# Crystals of three elements: effective electron mass and effective hole mass

This file holds effective electron mass and effective hole mass for 13 crystals of three elements. The values come from r2SCAN calculations run in VASP. Structure relaxation was done with PBE+D3(BJ) prior to the calculations listed here.

```
crystal	structure	electron mass (mₑ)	hole mass (mₑ)
MoTeSe	P6_3mc	0.48	0.993
Pd3P2S8	P-3m1	1.12	1.233
ZrSnS4	P3m1	0.57	0.813
ZrPtS4	P2/m	0.45	0.538
BiTeF	P6_3mc	0.28	0.414
Zr4Se3S5	P3m1	0.54	0.279
WSeS	P-6m2	0.44	0.678
Zr2SeS3	P3m1	0.66	0.331
Ga4Se3S	R3m	0.16	0.312
PtSnS4	P2/m	0.46	0.510
GeSn2Se6	P-31m	0.28	0.535
WSeS	R3m	0.50	0.677
Cd3Sn5O8	Imm2	1.35	0.477
```

The largest effective electron mass belongs to Cd3Sn5O8 (1.35 mₑ). The smallest effective electron mass belongs to Ga4Se3S (0.16 mₑ). Knowing the effective electron mass of a crystal here does not help predict its effective hole mass.